**Reading a table of films that contain molybdenum: work function and density of states near the Fermi level**

Consider the following 12 films that contain molybdenum. Their work function and density of states near the Fermi level were calculated using SIESTA at the LDA level, and the results are given in the table. All geometries were taken from earlier relaxations with PBEsol.

<table>
<tr><th>crystal</th><th>crystal structure</th><th>film</th><th>work function (eV)</th><th>DOS within 0.2 eV of the Fermi level (states/eV per atom)</th></tr>
<tr><td>MoGe2(001)</td><td>Pnma</td><td>12.8 Å</td><td>3.967</td><td>0.373</td></tr>
<tr><td>WMoN2(11-20)</td><td>P3m1</td><td>8.7 Å</td><td>4.292</td><td>0.559</td></tr>
<tr><td>MoN(11-20)</td><td>P6_3/mmc</td><td>5.7 Å</td><td>4.303</td><td>0.571</td></tr>
<tr><td>HfMoCN(11-20)</td><td>P3m1</td><td>8.9 Å</td><td>3.903</td><td>0.590</td></tr>
<tr><td>WMoC(001)</td><td>P2_1/c</td><td>9.1 Å</td><td>4.195</td><td>0.613</td></tr>
<tr><td>WMo(010)</td><td>Cmmm</td><td>11.1 Å</td><td>4.603</td><td>0.738</td></tr>
<tr><td>W2Mo5(100)</td><td>C2/m</td><td>14.0 Å</td><td>3.986</td><td>0.744</td></tr>
<tr><td>TiMoN(110)</td><td>Imma</td><td>5.9 Å</td><td>3.298</td><td>0.782</td></tr>
<tr><td>TiMo2(001)</td><td>Fmmm</td><td>13.1 Å</td><td>4.784</td><td>1.031</td></tr>
<tr><td>Ti2Ta5W5Mo3(100)</td><td>–</td><td>8 Å, Ti at the surface</td><td>3.334</td><td>1.040</td></tr>
<tr><td>Ta2WMo2(010)</td><td>Fmmm</td><td>4.6 Å</td><td>4.540</td><td>1.186</td></tr>
<tr><td>WMo5(100)</td><td>P2/m</td><td>5.4 Å</td><td>3.775</td><td>1.234</td></tr>
</table>

The density of states near the Fermi level does not follow the work function in any obvious way here.